The mean nearest-neighbour distance and density of crystals of space group Pmmn

This section records the mean nearest-neighbour distance and density calculated for 18 crystals of space group Pmmn. All values came from PBE calculations carried out in SIESTA.

```
crystal,mean nearest-neighbour distance (Å),density (g/cm³)
AlAg,2.7406,6.6
FeNi3,2.4905,8.6
ZrTaSi2,2.6418,7.9
AgPt,2.8055,15.2
Na2BrF,2.5189,2.9
Ta2O5,1.9213,7.4
Nb2O5,1.8722,4.4
ZrHfSi2,2.7193,7.5
NiAg2Sn,2.7650,9.5
ZrHfS4,2.5460,5.3
CsNa2BO3,1.9105,3.8
ZrHfN2,2.2783,10.3
V2O5,1.7026,3.2
RbNa2BO3,1.8858,3.2
Cu3Sn,2.6215,8.8
Au3Pd,2.8650,16.5
Ag2BrF,2.5570,6.4
Zr2CN,2.3114,6.8
```

A larger mean nearest-neighbour distance was usually found in the crystals whose density was higher. Compared with AlAg, ZrHfN2 had a higher density, 10.3 g/cm³ against 6.6 g/cm³, and yet a smaller mean nearest-neighbour distance, 2.2783 Å against 2.7406 Å, contrary to the tendency. The series V2O5 1.7026 Å, Nb2O5 1.8722 Å, Ta2O5 1.9213 Å differed only in one element, taken from successive rows of the same group, and showed a rise in mean nearest-neighbour distance at each step. For Ta2O5 and ZrHfSi2, the density was close (7.4 g/cm³ and 7.5 g/cm³), whereas the mean nearest-neighbour distance was not: 1.9213 Å for Ta2O5 and 2.7193 Å for ZrHfSi2. Calculations with PBE typically give slightly larger volumes than measurement, and so slightly lower densities.